The table lists minimum direct gap, ionisation energy and mean nearest-neighbour distance for 9 films with (001) faces, calculated with PBEsol in GPAW.

| crystal | crystal structure | film | minimum direct gap (eV) | ionisation energy (eV) | mean nearest-neighbour distance (Å) |
|---|---|---|---|---|---|
| CaSO4(001) | Cmcm | 14.0 Å | 6.2 | 7.18 | 1.627 |
| HfTiO4(001) | P2_1 | 5.1 Å | 2.9 | 4.74 | 1.890 |
| HfO2(001) | Pbca | 5.0 Å | 3.2 | 7.37 | 2.010 |
| HfSO(001) | P2_13 | 11.3 Å | 2.1 | 5.08 | 2.167 |
| CsBSe3(001) | P2_1/c | 11.8 Å | 1.5 | 4.63 | 2.339 |
| SrF2(001) | Pnma | 14.8 Å | 6.2 | 7.23 | 2.418 |
| MgS(001) | – | 10 Å, Mg at the surface | 3.2 | 5.56 | 2.542 |
| LiI(001) | rock salt | 5.9 Å | 4.4 | 6.13 | 2.788 |
| KI(001) | rock salt | 17.5 Å | 4.0 | 5.72 | 3.480 |

Mean minimum direct gap: 2.7 eV for the 3 crystals that contain hafnium, 4.2 eV for the rest. Crystals with a higher ionisation energy mostly have a larger minimum direct gap as well. HfO2(001) and LiI(001) go against this tendency. HfO2(001) has the higher ionisation energy (7.37 eV against 6.13 eV), yet its minimum direct gap is smaller: 3.2 eV against 4.4 eV.